Table of mean nearest-neighbour distance, elastic constant C44 and density for 12 crystals that contain lanthanum. The calculations were done in VASP 6.6.1 with r2SCAN.

```
crystal,mean nearest-neighbour distance (Å),C44 (GPa),density (g/cm³)
NaLaAsI (P4/mmm),3.075,15.9,4.805
LaP (rock salt),3.033,37.3,5.055
LaH2 (fluorite),2.451,51.9,5.160
LaMg2Ag (Heusler),3.132,17.9,5.185
NaLaBiI (P4/mmm),3.277,12.7,5.760
La2O3 (P-4m2),2.413,22.1,5.805
LaYO3 (P3m1),2.328,72.0,6.111
LaGaO3 (cubic perovskite),2.102,125.2,7.282
LaIn2Sn (P4/mmm),3.317,30.1,7.417
LaPd2Sn (P4/mmm),3.036,8.0,9.109
LaAlHg2 (Heusler),3.166,0.9,9.633
LaPt2Sn (P4/mmm),3.036,14.0,12.534
```

Of all crystals in the table, LaGaO3 has the highest elastic constant C44 (125.2 GPa) and LaAlHg2 the lowest elastic constant C44 (0.9 GPa). Elastic constant C44 and mean nearest-neighbour distance tend to move in opposite directions here: where the elastic constant C44 is higher, the mean nearest-neighbour distance is mostly smaller. LaIn2Sn and LaPd2Sn don't fit this. The elastic constant C44 of LaIn2Sn is higher (30.1 GPa vs. 8.0 GPa), but its mean nearest-neighbour distance of 3.317 Å is larger than the 3.036 Å of LaPd2Sn. Among the crystals, 3 contain oxygen. Their mean elastic constant C44 is 73.1 GPa, against 21.0 GPa for the remaining ones.